The following values are calculated, not measured: degree of spin polarisation near the Fermi level and net spin moment per atom for 8 crystals of space group P4mm, obtained with optB88-vdW in SIESTA 5.4.2. Structural relaxation was carried out separately, with PBEsol, prior to these calculations.

```
crystal     degree of spin polarisation (%)  net moment per atom (μB)
CdCoIrSi                                3.5                      0.03
Al2CoNi3                               33.5                      0.10
MnFeCo3Ni3                              2.1                      1.30
MnFeCo3Pt3                              4.7                      1.39
MnFeCo3Pd3                             35.5                      1.49
Fe3NiPdPt                              71.5                      1.66
Fe3CoNiPt                              69.4                      1.83
MnFeNiPd                               53.5                      1.85
```

The degree of spin polarisation near the Fermi level ranges from 2.1 % for MnFeCo3Ni3 to 71.5 % for Fe3NiPdPt. There is a general tendency for the degree of spin polarisation near the Fermi level to be higher in crystals whose net spin moment per atom is larger, with some departures.

Compare MnFeNiPd with Fe3NiPdPt. The net spin moment per atom is 1.85 μB for MnFeNiPd and 1.66 μB for Fe3NiPdPt, so it is larger for MnFeNiPd, yet the degree of spin polarisation near the Fermi level of MnFeNiPd, 53.5 %, is lower than the 71.5 % of Fe3NiPdPt. For MnFeCo3Ni3 2.1 %, MnFeCo3Pd3 35.5 %, MnFeCo3Pt3 4.7 %, with one element exchanged down the periodic table, the degree of spin polarisation near the Fermi level is not monotonic. A mean degree of spin polarisation near the Fermi level of 46.0 % is found for the 5 crystals that contain nickel, compared with 14.6 % for the remainder.